We calculated the density, volume per atom and minimum direct gap of 14 crystals that contain zirconium with PBE, using Quantum ESPRESSO 7.5, and collect the results here. Note that the mean atomic mass comes from the formula alone, not from the calculations.

```
crystal,density (g/cm³),volume per atom (Å³),mean atomic mass (u),minimum direct gap (eV)
ZrTiS4 (P4/nbm),3.7,19.8,44.6,0.31
ZrSi2Ge3 (P3m1),4.2,24.2,60.9,0.43
Sr2ZrPbO6 (Pmm2),6.2,15.3,57.0,1.28
ZrTiGe2O6 (P4/mmm),4.9,13.0,38.0,1.50
ZrSnO4 (I4_1/amd),5.6,13.5,45.7,2.61
ZrHf2TiO8 (Amm2),7.8,11.1,52.0,2.87
Ca2ZrTiO6 (I4/m),4.2,12.4,31.5,2.89
ZrSiGe2O6 (Amm2),4.5,13.2,36.1,3.15
RbLaZr2O6 (P4/mmm),5.8,14.5,50.3,3.21
ZrHfGeSnO6 (R3m),6.3,14.8,55.7,3.22
ZrSi5N8 (I-4),3.8,10.7,24.6,3.30
BaZr2PbO6 (I-42m),7.0,14.8,62.3,3.38
Zr2HfTiO8 (P-42m),6.7,11.1,44.7,3.39
ZrHf3O8 (Pmm2),9.2,11.4,62.9,4.56
```

The mean atomic mass and the density tend to move in the same direction here, so crystals with a higher mean atomic mass generally have a higher density. One exception is ZrSi2Ge3, with a mean atomic mass of 60.9 u and a density of 4.2 g/cm³, compared with Zr2HfTiO8, with a mean atomic mass of 44.7 u and a density of 6.7 g/cm³. Its mean atomic mass is higher, but its density is lower. Although ZrSi2Ge3 has heavier atoms than Zr2HfTiO8, its density is lower. This is because its volume per atom is larger, 24.2 Å³ compared with 11.1 Å³. The 4 crystals that contain hafnium have a mean density of 7.5 g/cm³, and the others one of 5.0 g/cm³. The density is highest for ZrHf3O8, with 9.2 g/cm³, and lowest for ZrTiS4, with 3.7 g/cm³.